# Crystals of space group P4/mmm: elastic constant C12 and elastic constant C44

The elastic constant C12 and elastic constant C44 of 13 crystals of space group P4/mmm are given in the table. All of them were obtained from calculations with PBEsol in the unnamed code.

<table>
<tr><th>crystal</th><th>C12 (GPa)</th><th>C44 (GPa)</th></tr>
<tr><td>TaVC2</td><td>244.22</td><td>187.1</td></tr>
<tr><td>RuMo</td><td>127.74</td><td>162.6</td></tr>
<tr><td>Be2PtRu</td><td>180.15</td><td>111.5</td></tr>
<tr><td>Co2AgW</td><td>154.09</td><td>103.8</td></tr>
<tr><td>Zr3AlIn2</td><td>63.91</td><td>88.0</td></tr>
<tr><td>HfZn2Al</td><td>74.26</td><td>86.0</td></tr>
<tr><td>HfVB2</td><td>180.78</td><td>84.1</td></tr>
<tr><td>Ta2Al5Ag</td><td>130.65</td><td>81.0</td></tr>
<tr><td>In2Co</td><td>41.00</td><td>42.9</td></tr>
<tr><td>CoCuSn4</td><td>80.34</td><td>32.8</td></tr>
<tr><td>SrIn2Ag</td><td>33.07</td><td>29.1</td></tr>
<tr><td>ZnHgTeS</td><td>57.49</td><td>24.8</td></tr>
<tr><td>Ba2FeHgS4</td><td>28.57</td><td>3.1</td></tr>
</table>

There is a tendency for a higher elastic constant C44 to go with a higher elastic constant C12. It is a tendency, not a strict rule. An example that does not fit is RuMo, whose elastic constant C44 of 162.6 GPa is higher than the 84.1 GPa of HfVB2, while its elastic constant C12, at 127.74 GPa, is lower than the 180.78 GPa of HfVB2. The elastic constant C44 is highest for TaVC2 (187.1 GPa) and lowest for Ba2FeHgS4 (3.1 GPa).